We report the minimum direct gaps of 9 crystals of space group Cmmm, calculated at the G0W0@PBE level with ABINIT. Prior to these calculations, all structures were relaxed using PBEsol. Unlike the other columns, the mean atomic mass is determined by the formula and not by calculation.

```
crystal  mean atomic mass (u)  minimum direct gap (eV)
NbBiO4                   61.0                     2.09
HfGeO4                   52.5                     3.27
ZrSnO4                   45.7                     3.69
HfSiO4                   45.1                     3.84
NbAsO4                   38.6                     0.96
ZrGeO4                   38.0                     2.82
ZrTiO4                   33.8                     3.75
TiGeO4                   30.7                     2.78
TiSiO4                   23.3                     2.79
```

No clear relationship between the minimum direct gap and the mean atomic mass emerges from this table.